This page collects the maximum atomic spin moment and mean nearest-neighbour distance of 10 films with (100) faces, as calculated with PBEsol in VASP 6.6.1.

| crystal | crystal structure | film | max. spin moment of an atom (μB) | mean nearest-neighbour distance (Å) |
|---|---|---|---|---|
| Co2C(100) | Pnnm | 6.5 Å | 0.82 | 1.855 |
| TaVN(100) | P4/nmm | 6.1 Å | 0.82 | 2.035 |
| NiPd(100) | C2/m | 8.5 Å | 0.85 | 2.500 |
| Tl2NiSnTe4(100) | I-42m | 4.2 Å | 0.94 | 2.752 |
| NbVO4(100) | P-42_1m | 4.7 Å | 1.67 | 1.854 |
| CoNiPt(100) | P4/nmm | 3.9 Å | 1.94 | 2.385 |
| CrO2(100) | P4_2/mnm | 11.0 Å | 2.19 | 1.838 |
| Fe4Co(100) | C2/m | 5.7 Å | 2.81 | 2.369 |
| FeNi4Pd2(100) | C2/m | 8.5 Å | 2.96 | 2.457 |
| GdFe2Ge2(100) | I4/mmm | 4.0 Å | 6.63 | 2.432 |

There is no clear trend linking the maximum atomic spin moment to the mean nearest-neighbour distance in this set.